## Films with (11-20) faces: calculated ionisation energy, minimum direct gap and electron affinity

We calculated the ionisation energy, minimum direct gap and electron affinity of 8 films with (11-20) faces with LDA in CP2K. The results are collected in the table below. The structures used here are not relaxed with the same method. They were relaxed earlier with r2SCAN.

| crystal | crystal structure | film | ionisation energy (eV) | minimum direct gap (eV) | electron affinity (eV) |
|---|---|---|---|---|---|
| SiSn(11-20) | wurtzite | 4.2 Å, H-capped | 5.48 | 3.034 | 2.759 |
| CdPb4Te4S(11-20) | R3m | 6.6 Å | 4.78 | 0.332 | 4.539 |
| ScGaCu2O4(11-20) | P-3m1 | 7.7 Å | 4.75 | 0.975 | 3.847 |
| ZnHg4Te5(11-20) | R3m | 4.5 Å | 5.31 | 1.633 | 3.702 |
| Mg3Se2S(11-20) | P3m1 | 8.3 Å | 6.36 | 2.722 | 3.676 |
| AlGa2As3(11-20) | P3m1 | 6.0 Å | 5.23 | 0.582 | 4.919 |
| ZnGeN2(11-20) | R3m | 8.0 Å | 5.75 | 0.449 | 5.319 |
| CdSiSbN(11-20) | P3m1 | 7.8 Å | 5.05 | 1.049 | 4.001 |

The table shows a tendency for the minimum direct gap to decrease as the electron affinity increases. Some crystals do not fit this tendency. Compare AlGa2As3(11-20) and CdPb4Te4S(11-20). AlGa2As3(11-20) has the larger electron affinity, 4.919 eV against 4.539 eV. Its minimum direct gap, however, is larger: 0.582 eV against 0.332 eV. For ZnHg4Te5(11-20) and Mg3Se2S(11-20), the electron affinity is 3.702 eV and 3.676 eV, respectively, which is nearly the same. The minimum direct gap is 1.633 eV and 2.722 eV, which is clearly different. The largest minimum direct gap in the table belongs to SiSn(11-20) (3.034 eV), and the smallest to CdPb4Te4S(11-20) (0.332 eV).